For each of 11 zirconium vacancies the table gives maximum shift of a host atom, outward shift of the neighbours and density of states near the Fermi level from PBEsol calculations run in VASP 6.6.1.

```json
[
  {"crystal": "Zr2Hf3CN4", "crystal structure": "Cm", "defect": "Zr vacancy (next to 6 N), cell of 29 atoms", "max. shift of a host atom (Å)": 0.1, "mean outward shift of neighbours (Å)": 0.09, "DOS within 0.4 eV of the Fermi level (states/eV per atom)": 0.22},
  {"crystal": "Zr3HfTi2N6", "crystal structure": "P-3m1", "defect": "Zr vacancy (site 1 of 2), cell of 47 atoms", "max. shift of a host atom (Å)": 0.1, "mean outward shift of neighbours (Å)": 0.05, "DOS within 0.4 eV of the Fermi level (states/eV per atom)": 0.33},
  {"crystal": "ZrC", "crystal structure": "rock salt", "defect": "Zr vacancy, cell of 31 atoms", "max. shift of a host atom (Å)": 0.1, "mean outward shift of neighbours (Å)": 0.10, "DOS within 0.4 eV of the Fermi level (states/eV per atom)": 0.27},
  {"crystal": "ZrTiNO", "crystal structure": "R3m", "defect": "Zr vacancy, cell of 27 atoms", "max. shift of a host atom (Å)": 0.1, "mean outward shift of neighbours (Å)": 0.05, "DOS within 0.4 eV of the Fermi level (states/eV per atom)": 0.38},
  {"crystal": "ZrHfAs4", "crystal structure": "Pmn2_1", "defect": "Zr vacancy, cell of 23 atoms", "max. shift of a host atom (Å)": 0.2, "mean outward shift of neighbours (Å)": -0.03, "DOS within 0.4 eV of the Fermi level (states/eV per atom)": 0.32},
  {"crystal": "MgZrInC", "crystal structure": "P-6m2", "defect": "Zr vacancy, cell of 31 atoms", "max. shift of a host atom (Å)": 0.2, "mean outward shift of neighbours (Å)": 0.12, "DOS within 0.4 eV of the Fermi level (states/eV per atom)": 0.40},
  {"crystal": "ZrB2", "crystal structure": "P6/mmm", "defect": "Zr vacancy, cell of 23 atoms", "max. shift of a host atom (Å)": 0.0, "mean outward shift of neighbours (Å)": 0.00, "DOS within 0.4 eV of the Fermi level (states/eV per atom)": 0.19},
  {"crystal": "Zr2Ti3N5", "crystal structure": "C2/m", "defect": "Zr vacancy, cell of 29 atoms", "max. shift of a host atom (Å)": 0.1, "mean outward shift of neighbours (Å)": 0.04, "DOS within 0.4 eV of the Fermi level (states/eV per atom)": 0.32},
  {"crystal": "ZrHfN2", "crystal structure": "P-6m2", "defect": "Zr vacancy, cell of 35 atoms", "max. shift of a host atom (Å)": 0.1, "mean outward shift of neighbours (Å)": 0.09, "DOS within 0.4 eV of the Fermi level (states/eV per atom)": 0.26},
  {"crystal": "ZrNbN2", "crystal structure": "P-6m2", "defect": "Zr vacancy, cell of 35 atoms", "max. shift of a host atom (Å)": 0.1, "mean outward shift of neighbours (Å)": 0.06, "DOS within 0.4 eV of the Fermi level (states/eV per atom)": 0.30},
  {"crystal": "Zr6CN5", "crystal structure": "Cmmm", "defect": "Zr vacancy (site 3 of 4), cell of 23 atoms", "max. shift of a host atom (Å)": 0.1, "mean outward shift of neighbours (Å)": 0.08, "DOS within 0.4 eV of the Fermi level (states/eV per atom)": 0.21}
]
```

No consistent trend links outward shift of the neighbours and maximum shift of a host atom in these data. The outward shift of the neighbours is largest for the Zr vacancy in MgZrInC (0.12 Å) and smallest for the Zr vacancy in ZrHfAs4 (-0.03 Å). Crystals that contain carbon (4 in the table) average 0.10 Å in outward shift of the neighbours, while the others average 0.04 Å.